Table of defect formation energy, maximum shift of a host atom and gap between filled and empty levels for point defects in crystals that contain sulfur

The defect formation energy, maximum shift of a host atom and gap between filled and empty levels given here for 6 point defects in crystals that contain sulfur came from PBEsol calculations run in the unnamed plane-wave code.

| crystal | crystal structure | defect | defect formation energy (eV) | max. shift of a host atom (Å) | gap between filled and empty levels (eV) |
|---|---|---|---|---|---|
| FeS2 | Pnnm | H interstitial, cell of 49 atoms | 1.77 | 0.086 | 0.00 |
| Cd4Se3S | Cm | Se-on-S antisite, cell of 32 atoms | 0.13 | 0.111 | 0.61 |
| Sn2Pb5Se3S4 | Imm2 | S vacancy (site 4 of 4), cell of 27 atoms | 2.17 | 0.112 | 0.00 |
| Cu2HgGeS4 | I-42m | Hg vacancy, +1.5% biaxial strain in the (001) plane, cell of 31 atoms | 1.17 | 0.183 | 0.00 |
| Zn3CdSe2S2 | Cm | S vacancy (next to 3 Cd and 1 Zn), +2.4% biaxial strain in the (11-20) plane, cell of 31 atoms | 2.69 | 0.493 | 1.12 |
| Zn4SeS3 | P3m1 | S vacancy (site 1 of 3), cell of 31 atoms | 3.90 | 0.558 | 1.27 |

Where the defect formation energy was higher, the maximum shift of a host atom was mostly larger too. The H interstitial in FeS2 and the Se-on-S antisite in Cd4Se3S did not fit this. The defect formation energy of the H interstitial in FeS2 was higher (1.77 eV against 0.13 eV), but its maximum shift of a host atom, 0.086 Å, was smaller than the 0.111 Å of the Se-on-S antisite in Cd4Se3S. The S vacancy in Zn4SeS3 came out with the largest maximum shift of a host atom (0.558 Å), while the H interstitial in FeS2 had the smallest (0.086 Å).

Defect energies were computed for neutral defects, with atoms exchanged with the pure elements.